We calculated maximum atomic spin moment, band gap and mean nearest-neighbour distance for 9 crystals that contain oxygen. The runs used PBE in SIESTA 5.4.2. Results are in the table. The calculations do not give the mean atomic mass. The formula fixes it. Not every crystal here is known to be possible to make. Some exist only on paper. Calculations of this kind do not settle that.

| crystal | max. spin moment of an atom (μB) | band gap (eV) | mean nearest-neighbour distance (Å) | mean atomic mass (u) |
|---|---|---|---|---|
| LiMnPO4 (Pnma) | 4.58 | 2.31 | 1.7294 | 22.4 |
| MnH4BrClO2 (Cm) | 4.56 | 2.04 | 1.3995 | 22.9 |
| MgCoO2 (Pmn2_1) | 2.58 | 0.23 | 1.9863 | 28.8 |
| V2MnCdO7 (C2) | 4.32 | 0.93 | 1.8080 | 34.7 |
| TaNbV2O8 (C222) | 1.76 | 0.00 | 1.9901 | 42.0 |
| Sr2FeO3F (P4/nmm) | 3.62 | 0.00 | 2.1953 | 42.6 |
| Ca2TaRuO6 (P4/mmm) | 0.77 | 0.00 | 2.1014 | 45.8 |
| Ba2MnFeO6 (P4/mmm) | 3.07 | 0.00 | 2.1424 | 48.1 |
| BaRu2PbO6 (P4_2/mcm) | 1.14 | 0.00 | 2.1526 | 64.3 |

The mean nearest-neighbour distance ranges from 1.3995 Å for MnH4BrClO2 to 2.1953 Å for Sr2FeO3F. The trend is negative. Crystals whose mean nearest-neighbour distance is larger usually show a smaller band gap. An exception: LiMnPO4 has a larger mean nearest-neighbour distance than MnH4BrClO2 (1.7294 Å, 1.3995 Å), but a larger band gap (2.31 eV, 2.04 eV).